Here we collect calculated effective electron mass, effective hole mass and band gap for 14 crystals that contain nitrogen. The calculations used SCAN and were run in VASP. All structures used here were first relaxed with PBE. Keep in mind that the mean atomic mass is taken from the formula and is not an outcome of the calculations.

\begin{tabular}{lrrrr}
\hline
crystal & electron mass (mₑ) & hole mass (mₑ) & mean atomic mass (u) & band gap (eV) \\
\hline
Ge4SN4O (Cm) & 0.28 & 2.08 & 39.46 & 2.7 \\
Ti3N2O3 (Cmc2\_1) & 1.47 & 1.72 & 27.45 & 2.1 \\
Y3ScAl6In2N12 (P31m) & 0.27 & 1.27 & 36.30 & 2.2 \\
YGaN2 (Pmc2\_1) & 0.25 & 1.24 & 46.66 & 1.5 \\
Y3Sc2Al6InN12 (P31m) & 0.29 & 1.12 & 33.39 & 2.4 \\
ZnSiN2 (P3m1) & 0.23 & 0.67 & 30.37 & 0.9 \\
Sc2AlIn2N5 (I4mm) & 0.32 & 0.64 & 41.66 & 0.6 \\
ZnGeN2 (R-3m) & 0.36 & 0.63 & 41.51 & 1.0 \\
Y3Sc3GaN7 (R3m) & 0.32 & 0.53 & 40.67 & 0.7 \\
InAlN2 (P4/mmm) & 0.18 & 0.43 & 42.45 & 1.5 \\
YScAlN3 (C2/m) & 0.34 & 0.42 & 33.81 & 0.8 \\
LiZnN (P-43m) & 0.18 & 0.42 & 28.78 & 1.1 \\
Y3Sc3AlN7 (R3m) & 0.27 & 0.40 & 37.62 & 0.5 \\
ZnSnN2 (Pna2\_1) & 0.05 & 0.15 & 53.03 & 0.3 \\
\hline
\end{tabular}

The effective hole mass and the band gap tend to go together in this table: a larger effective hole mass usually comes with a larger band gap. The trend does not hold for Sc2AlIn2N5 and LiZnN. The effective hole mass is 0.64 mₑ for Sc2AlIn2N5 and 0.42 mₑ for LiZnN, while the band gap is 0.6 eV and 1.1 eV respectively, so the band gap of Sc2AlIn2N5 is smaller.

The mean band gap is 0.8 eV for the 4 crystals that contain zinc and 1.5 eV for all others. The band gap is largest for Ge4SN4O (2.7 eV) and smallest for ZnSnN2 (0.3 eV).